### Table of band gaps for crystals that contain rubidium

Calculations with PBE in CP2K gave the band gaps of 6 crystals that contain rubidium, which are collected in this table. Unlike the other columns, the mean atomic mass followed directly from the chemical formula. With PBE, calculated band gaps usually come out smaller than measured values.

| crystal | structure | band gap (eV) | mean atomic mass (u) |
|---|---|---|---|
| RbWAs2F | P4/mmm | 0.00 | 87.63 |
| Rb2Pd3Te4 | Fddd | 0.48 | 111.18 |
| Rb2PtBr3Cl3 | R3m | 1.52 | 79.12 |
| RbPH2O4 | P2_1/c | 5.17 | 22.81 |
| RbYHf2O6 | P4/mmm | 3.06 | 62.73 |
| RbLaMn4As4 | C2/m | 0.00 | 74.38 |

In most cases, a larger band gap went with a lower mean atomic mass. The tendency did not hold for Rb2Pd3Te4 and RbLaMn4As4. Rb2Pd3Te4 had a band gap of 0.48 eV and a mean atomic mass of 111.18 u, while RbLaMn4As4 had 0.00 eV and 74.38 u, so the larger band gap came with the higher mean atomic mass.